Lattice parameter a, formation energy and density of states near the Fermi level of crystals of space group P-62m

The entries in the table are the lattice parameter a, formation energy and density of states near the Fermi level of 7 crystals of space group P-62m, computed with RPBE in SIESTA.

| crystal | a (Å) | formation energy (eV/atom) | DOS within 0.2 eV of the Fermi level (states/eV per atom) |
|---|---|---|---|
| Zr2P | 7.24 | -1.037 | 0.74 |
| Hf2P | 7.17 | -0.880 | 0.73 |
| TiWSi | 6.97 | -0.458 | 0.92 |
| TiMoSi | 6.96 | -0.568 | 0.97 |
| Ti2P | 6.69 | -1.051 | 0.91 |
| TiNiSi | 6.17 | -0.793 | 0.66 |
| TiCoSi | 6.09 | -0.753 | 0.79 |

For these crystals, the formation energy and the lattice parameter a appear to be unrelated. The largest lattice parameter a in the table belongs to Zr2P (7.24 Å), the smallest to TiCoSi (6.09 Å). Exchanging one element for its heavier neighbours in the same group gives no steady trend in the lattice parameter a, as Ti2P 6.69 Å, Zr2P 7.24 Å, Hf2P 7.17 Å shows.